Exercise: effective electron mass, band gap and effective hole mass for crystals that contain scandium

The table lists the effective electron mass, band gap and effective hole mass of 7 crystals that contain scandium. All values were calculated with LAK in VASP 6.6.1. The atomic positions and cells had already been relaxed with r2SCAN.

```
crystal     structure  electron mass (mₑ)  band gap (eV)  hole mass (mₑ)
ScAuC          P6_3mc                0.33           0.53             0.4
Sc3AlInN5         R3m                0.52           1.50             0.7
Sc2Al3B3N8         Pm                1.71           2.78             1.4
ScAlN2             Cm                1.08           3.31             1.3
ScGaBN3         P-3m1                0.93           1.03             1.1
YScTaNbO8          P2                2.19           4.27             2.1
Sc2AlN3          C2/m                0.37           1.06             0.4
```

There is a trend. A larger effective electron mass tends to go with a larger band gap. Compare Sc2Al3B3N8 and ScAlN2. The effective electron mass is larger for Sc2Al3B3N8, 1.71 mₑ against 1.08 mₑ. Still, the band gap of Sc2Al3B3N8 is smaller, 2.78 eV against 3.31 eV. YScTaNbO8 has the largest band gap in the table, 4.27 eV. The smallest band gap belongs to ScAuC, with 0.53 eV. The calculations say nothing about whether each crystal can actually be made. Some of them exist only on paper.